# Band gaps of crystals of space group Fm-3m

The table lists band gaps for 14 crystals of space group Fm-3m, calculated with LDA in GPAW. The calculations start from structures that had previously been relaxed with r2SCAN. The mean atomic mass depends only on the formula of a crystal and is therefore not part of the calculated results. The band gaps obtained with LDA are usually somewhat smaller than the measured ones. It should be kept in mind that these calculations say nothing about whether each crystal can actually be made. Some of them are known only on paper.

```
crystal     mean atomic mass (u)  band gap (eV)
Au3Pb                     199.53           0.00
Au3Si                     154.75           0.00
Rb2SnI6                   116.78           0.00
Ba2AlOsSe6                 96.57           0.00
Tl2AgBiCl6                 93.83           1.48
NaHf2BiO6                  68.49           0.93
ZrTiPb2O6                  64.95           2.30
BaZr2PbO6                  62.30           2.80
Rb2InAgCl6                 60.63           0.72
K3BiCl6                    53.90           3.76
Sr2NbInO6                  47.90           3.65
K2InCuCl6                  46.93           0.00
Sr2NbGaO6                  43.39           3.30
Sr2NbAlO6                  39.11           2.99
```

The band gap rises steadily along Sr2NbAlO6 2.99 eV, Sr2NbGaO6 3.30 eV, Sr2NbInO6 3.65 eV, a series in which one element moves down its group of the periodic table. As a rule, though not without exceptions, the band gap is smaller for crystals whose mean atomic mass is higher. The tendency does not hold for Tl2AgBiCl6 and K2InCuCl6. Although the mean atomic mass of Tl2AgBiCl6 is higher (93.83 u compared with 46.93 u), its band gap of 1.48 eV is larger than the 0.00 eV of K2InCuCl6. Likewise, K3BiCl6 has the higher mean atomic mass when set against Sr2NbAlO6, at 53.90 u versus 39.11 u, while its band gap, at 3.76 eV, is larger than the 2.99 eV of Sr2NbAlO6. Among the 3 crystals that contain strontium, the band gap averages 3.31 eV. For the remaining crystals, the average is 1.09 eV.